# Calculated net spin moment per atom and band gap of crystals of 5 elements

We calculate the net spin moment per atom and band gap of 6 crystals of 5 elements with HSEsol in VASP 6.6.1, and the following table reports the results. We take the crystal structures from relaxations carried out beforehand with r2SCAN. The column of mean atomic masses follows from the formulas and owes nothing to the calculations.

| crystal | structure | net moment per atom (μB) | mean atomic mass (u) | band gap (eV) |
|---|---|---|---|---|
| Mn2Cu4SiGeS8 | Pm | 0.625 | 45.08 | 1.946 |
| ZrFePbBiO6 | Imm2 | 0.500 | 65.92 | 2.397 |
| ZrHfNbVO8 | I-4 | 0.167 | 45.13 | 2.422 |
| TiFePbBiO6 | Imm2 | 0.500 | 61.59 | 2.510 |
| KMgNiIO6 | P312 | 0.200 | 34.50 | 3.946 |
| MnH4BrClO2 | Cm | 0.556 | 22.92 | 4.550 |

The net spin moment per atom spans a range from 0.167 μB for ZrHfNbVO8 to 0.625 μB for Mn2Cu4SiGeS8. The net spin moment per atom does not follow the mean atomic mass in any evident way here. For Mn2Cu4SiGeS8 the mean atomic mass is 45.08 u, for ZrHfNbVO8 it is 45.13 u, almost the same. The net spin moment per atom, in contrast, differs clearly: 0.625 μB and 0.167 μB.